Data set of elastic constant C44, density of states near the Fermi level, transverse speed of sound and bulk modulus for crystals that contain lanthanum

The table below contains 14 crystals that contain lanthanum. For each of them it gives the elastic constant C44, density of states near the Fermi level, transverse speed of sound and bulk modulus, which were calculated with PBE using GPAW 26.7.0.

\begin{tabular}{lrrrrr}
\hline
crystal & structure & C44 (GPa) & DOS within 0.2 eV of the Fermi level (states/eV per atom) & transverse speed of sound (km/s) & bulk modulus (GPa) \\
\hline
LaAu3 & P4/mmm & 12.05 & 0.450 & 0.98 & 78.3 \\
LaHg & CsCl type & 24.82 & 1.472 & 1.29 & 49.8 \\
LaPt2Sn & P4/mmm & 16.23 & 0.481 & 1.33 & 101.2 \\
LaMgAlAu & F-43m & 18.81 & 0.437 & 1.54 & 61.9 \\
LaBi & rock salt & 16.20 & 0.139 & 1.84 & 47.8 \\
Li2La & P6/mmm & 11.77 & 1.054 & 1.91 & 20.6 \\
Li2LaPb & Heusler & 22.58 & 0.410 & 1.93 & 39.9 \\
LaSn3 & Cu3Au type & 35.50 & 0.617 & 1.94 & 55.8 \\
LaZn & CsCl type & 35.22 & 1.064 & 2.03 & 46.8 \\
LaMg & CsCl type & 35.88 & 1.049 & 2.19 & 34.7 \\
LaH2 & fluorite & 47.24 & 0.326 & 2.56 & 62.5 \\
Li2LaAl & Heusler & 26.36 & 0.325 & 2.68 & 40.6 \\
LaAl3Ni & I4mm & 50.94 & 0.554 & 3.15 & 85.8 \\
LaB6 & Pm-3m & 91.11 & 0.133 & 5.29 & 175.0 \\
\hline
\end{tabular}

Looking at the transverse speed of sound and the elastic constant C44 side by side, the two tend to rise together. Compare Li2La with LaHg. Although Li2La has the higher transverse speed of sound (1.91 km/s, against 1.29 km/s for LaHg), its elastic constant C44 of 11.77 GPa is lower than the 24.82 GPa of LaHg.

A further exception is Li2LaAl compared with LaSn3: Li2LaAl has the higher transverse speed of sound (2.68 km/s against 1.94 km/s), yet its elastic constant C44 of 26.36 GPa is lower than the 35.50 GPa found for LaSn3. The transverse speed of sound ranges from 0.98 km/s for LaAu3 to 5.29 km/s for LaB6.